# Fermi velocity and density of states near the Fermi level of crystals that contain ruthenium

For 13 crystals that contain ruthenium, the table gives the Fermi velocity and density of states near the Fermi level as obtained from revTPSS calculations carried out with VASP. These calculations start from structures relaxed with PBEsol, not with the method used for the properties themselves. No calculation enters the mean atomic mass. It follows from the formula of each crystal.

\begin{tabular}{lrrr}
\hline
crystal & mean atomic mass (u) & mean Fermi velocity (×10⁵ m/s) & DOS within 0.2 eV of the Fermi level (states/eV per atom) \\
\hline
TiRu (CsCl type) & 74.5 & 7.3 & 0.2 \\
Al3Ru (R-3m) & 45.5 & 7.7 & 0.4 \\
RuPbAsP (P3m1) & 103.5 & 5.3 & 0.5 \\
RuPbP2 (R3m) & 92.6 & 4.6 & 0.7 \\
TiAlAgRu (I-4m2) & 70.9 & 3.5 & 0.7 \\
TiNbRu2 (P4/mmm) & 85.7 & 3.6 & 0.8 \\
AlAgPtRu (F-43m) & 107.8 & 3.5 & 0.9 \\
CoRu3 (Imm2) & 90.5 & 4.1 & 1.0 \\
Co2RhRu (P3m1) & 80.5 & 3.6 & 1.0 \\
PtRu3 (Imm2) & 124.6 & 4.0 & 1.1 \\
NiCuRu2 (R-3m) & 81.1 & 3.2 & 1.3 \\
NiAgRu2 (R-3m) & 92.2 & 3.1 & 1.3 \\
Co2NiRu (Cmmm) & 69.4 & 2.9 & 1.3 \\
\hline
\end{tabular}

Among the entries, 3 crystals contain nickel. Their density of states near the Fermi level averages 1.3 states/eV per atom, while the others average 0.7 states/eV per atom. Crystals with a higher density of states near the Fermi level tend to have a lower Fermi velocity, although the trend is not without exceptions. The trend does not hold for CoRu3 and TiAlAgRu. With 1.0 states/eV per atom, CoRu3 has the higher density of states near the Fermi level (against 0.7 states/eV per atom for TiAlAgRu), but its Fermi velocity is higher: 4.1 ×10⁵ m/s against 3.5 ×10⁵ m/s.